### Results for crystals of space group I4mm: mean nearest-neighbour distance and formation energy

Computed values of the mean nearest-neighbour distance and formation energy are given for 9 crystals of space group I4mm. We used r2SCAN within GPAW 26.7.0.

\begin{tabular}{lrr}
\hline
crystal & mean nearest-neighbour distance (Å) & formation energy (eV/atom) \\
\hline
ScInBiN3 & 2.24 & -0.261 \\
Ni4Pd3SiGe4 & 2.41 & -0.272 \\
Pd4SiGe3 & 2.52 & -0.369 \\
PdPt3SiGe3 & 2.49 & -0.417 \\
ZrTiAl6 & 2.78 & -0.485 \\
SrPtSn3 & 2.82 & -0.646 \\
SrPtGe3 & 2.67 & -0.656 \\
SrPtSi3 & 2.60 & -0.675 \\
Ca4SbAs & 3.08 & -1.074 \\
\hline
\end{tabular}

At 3.08 Å, Ca4SbAs shows the largest mean nearest-neighbour distance of the set. ScInBiN3 shows the smallest, with 2.24 Å. In most cases, the crystals with a larger mean nearest-neighbour distance have a lower formation energy.

Compare ZrTiAl6 with SrPtSi3. The mean nearest-neighbour distance is larger for ZrTiAl6 (2.78 Å against 2.60 Å). The formation energy is higher for ZrTiAl6 (−0.485 eV/atom against −0.675 eV/atom). The mean nearest-neighbour distance increases monotonically in SrPtSi3 2.60 Å, SrPtGe3 2.67 Å, SrPtSn3 2.82 Å, where one element goes down its group.